The table lists 9 crystals of space group I-42m together with their band gap, density and mean nearest-neighbour distance, as calculated with PBEsol in SIESTA.

| crystal | band gap (eV) | density (g/cm³) | mean nearest-neighbour distance (Å) |
|---|---|---|---|
| In2CuAgSe4 | 0.0 | 5.66 | 2.4956 |
| Zr2HfNbO8 | 0.0 | 7.36 | 2.0497 |
| Ga2CdPbAs4 | 0.0 | 6.01 | 2.5351 |
| In4CN2O | 0.0 | 6.59 | 2.1751 |
| CdAu2SiS4 | 0.3 | 6.36 | 2.2952 |
| CaCu2GeTe4 | 0.6 | 5.14 | 2.6666 |
| Mg2GaCuSe4 | 1.0 | 4.24 | 2.4818 |
| Ga4CN2O | 1.6 | 5.83 | 1.9599 |
| Al4CN2O | 1.8 | 3.11 | 1.9163 |

On the whole, the band gap goes down as the density goes up, although some crystals may not fit the trend. Compare CdAu2SiS4 with In2CuAgSe4. The density is higher for CdAu2SiS4 (6.36 g/cm³ against 5.66 g/cm³), but the band gap of CdAu2SiS4 is larger (0.3 eV against 0.0 eV). CaCu2GeTe4 and Ga4CN2O break the tendency too, since Ga4CN2O reaches the higher density (5.83 g/cm³ against 5.14 g/cm³) but ends up with the larger band gap (1.6 eV against 0.6 eV). For the 3 crystals that contain carbon, the band gap comes to 1.1 eV on average, against 0.3 eV for the remaining ones. The series Al4CN2O 1.8 eV, Ga4CN2O 1.6 eV, In4CN2O 0.0 eV changes one element down a group, and the band gap goes down every time.